Below, the lattice parameter c and elastic constant C12 are listed for 6 crystals of space group R32. These values were obtained from calculations with PBE in Quantum ESPRESSO. The mean atomic mass in the table was not calculated but follows from the formula of each crystal.

| crystal | c (Å) | C12 (GPa) | mean atomic mass (u) |
|---|---|---|---|
| AlGaO3 | 13.37 | 158.69 | 28.9 |
| MgGeO3 | 13.52 | 120.27 | 29.0 |
| ScGaO3 | 14.09 | 148.93 | 32.5 |
| ZrCdO3 | 14.89 | 127.70 | 50.3 |
| CaHfS3 | 17.86 | 54.98 | 62.9 |
| CaZrS3 | 17.98 | 54.93 | 45.5 |

The elastic constant C12 and the lattice parameter c broadly run in opposite directions: the crystals with a higher elastic constant C12 mostly have a smaller lattice parameter c. This does not hold for ScGaO3 and MgGeO3. The elastic constant C12 of ScGaO3 is higher (148.93 GPa against 120.27 GPa), but its lattice parameter c is larger, at 14.09 Å against 13.52 Å. The elastic constant C12 ranges from 54.93 GPa for CaZrS3 to 158.69 GPa for AlGaO3.